We calculate the densities of states near the Fermi level of 13 crystals that contain bismuth with PBE, using FLEUR MaX-R8.1, and collect the results in the table below. The structures come from a prior relaxation with PBEsol. We compute the mean atomic mass from the formula rather than from the simulations.

| crystal | structure | DOS within 0.2 eV of the Fermi level (states/eV per atom) | mean atomic mass (u) |
|---|---|---|---|
| MgHgBi | half-Heusler | 0.6 | 144.62 |
| Zn2Ni2BiAs | P4mm | 0.4 | 88.67 |
| TaBiTe4 | R-3m | 0.7 | 150.05 |
| Ga3BiSbP | P3m1 | 0.1 | 95.15 |
| CaBi2 | Cmcm | 0.4 | 152.68 |
| NiBi | NiAs type | 0.6 | 133.84 |
| BaMgBiCl | P4/nmm | 0.3 | 101.52 |
| Cu2SnBi | P-6m2 | 0.4 | 113.70 |
| RbBiO3 | cubic perovskite | 0.4 | 68.49 |
| Na2YBiSb | P4/nmm | 0.2 | 93.13 |
| Na2ScBiSb | P4/nmm | 0.9 | 84.34 |
| ZrBi | P6_3/mmc | 0.5 | 150.10 |
| CuAuBiSb | P3m1 | 0.4 | 147.81 |

For these crystals, knowing the mean atomic mass tells us little about the density of states near the Fermi level. Na2ScBiSb gives the highest density of states near the Fermi level, 0.9 states/eV per atom. At the other end, Ga3BiSbP gives 0.1 states/eV per atom. Calculations of this kind leave open whether each crystal can actually be made, and some of the crystals exist only on paper.